## Surface energy and mean nearest-neighbour distance across films that contain tellurium

We now look at 8 films that contain tellurium. Their surface energy and mean nearest-neighbour distance, as given below, come from MACE-MPA-0 calculations carried out in MACE.

| crystal | crystal structure | film | surface energy (J/m²) | mean nearest-neighbour distance (Å) |
|---|---|---|---|---|
| Cr2NiTe4(001) | C2/m | 17.9 Å | 0.798 | 2.6450 |
| Pb3TeSe2(100) | Immm | 8.9 Å | 0.210 | 2.9156 |
| SnPb4Te3S2(11-20) | R-3m | 8.8 Å | 0.147 | 2.8881 |
| PtTe(11-20) | R-3m | 4.0 Å | 0.715 | 2.5199 |
| PbTe(001) | rock salt | 19.7 Å | 0.147 | 3.1366 |
| ThBaTe4(110) | C2/m | 17.1 Å | 0.427 | 3.0976 |
| FeTe2(001) | Pnnm | 11.5 Å | 0.827 | 2.4686 |
| MgCd2Te3(11-20) | P3m1 | 9.3 Å | 0.208 | 2.7978 |

Crystals with a larger mean nearest-neighbour distance mostly have a lower surface energy, although this is a tendency rather than a strict rule. Not every pair follows this. Although ThBaTe4(110) has a larger mean nearest-neighbour distance than SnPb4Te3S2(11-20) (3.0976 Å against 2.8881 Å), its surface energy is higher (0.427 J/m² against 0.147 J/m²). The largest mean nearest-neighbour distance in the table belongs to PbTe(001) (3.1366 Å). The smallest mean nearest-neighbour distance belongs to FeTe2(001) (2.4686 Å).